# Computed electron affinity, ionisation energy and band gap for films with (110) faces

This entry collects 9 films with (110) faces. For each one I list the electron affinity, ionisation energy and band gap, calculated in Quantum ESPRESSO 7.5 at the WC level. The structures are not relaxed at this level. I took them from a PBE relaxation done beforehand.

| crystal | crystal structure | film | electron affinity (eV) | ionisation energy (eV) | band gap (eV) |
|---|---|---|---|---|---|
| Y2Si2O7(110) | – | 11 Å, O at the surface | 2.1 | 6.3 | 4.223 |
| Y2Si2SeO6(110) | – | 11 Å, Se at the surface | 2.6 | 6.5 | 3.837 |
| TiO2(110) | I4_1/amd | 6.7 Å | 4.4 | 6.6 | 2.197 |
| LiAgSi4N6(110) | – | 9 Å, Ag at the surface | 2.8 | 4.7 | 1.885 |
| GaN(110) | zinc blende | 11.3 Å | 4.4 | 5.8 | 1.363 |
| AlP(110) | zinc blende | 11.7 Å | 4.5 | 5.7 | 1.193 |
| SiGe(110) | zinc blende | 9.9 Å, H-capped | 3.5 | 4.5 | 1.034 |
| BP(110) | zinc blende | 8.0 Å | 5.2 | 5.7 | 0.488 |
| InN(110) | zinc blende | 10.7 Å | 4.9 | 5.2 | 0.386 |

The band gap and the ionisation energy tend to rise together in this table, although a few rows break the pattern. LiAgSi4N6(110) and BP(110) do not fit the trend: band gap 1.885 eV against 0.488 eV, yet ionisation energy 4.7 eV against 5.7 eV, so the ionisation energy of LiAgSi4N6(110) is lower.

Y2Si2O7(110) and TiO2(110) likewise do not fit. I get a larger band gap for Y2Si2O7(110) (4.223 eV) than for TiO2(110) (2.197 eV), and still the ionisation energy of Y2Si2O7(110) (6.3 eV) is lower than that of TiO2(110) (6.6 eV). TiO2(110) has the highest ionisation energy in the table (6.6 eV), and SiGe(110) has the lowest ionisation energy (4.5 eV). Taking only the 3 crystals that contain oxygen, I get a mean ionisation energy of 6.5 eV. The others give 5.3 eV.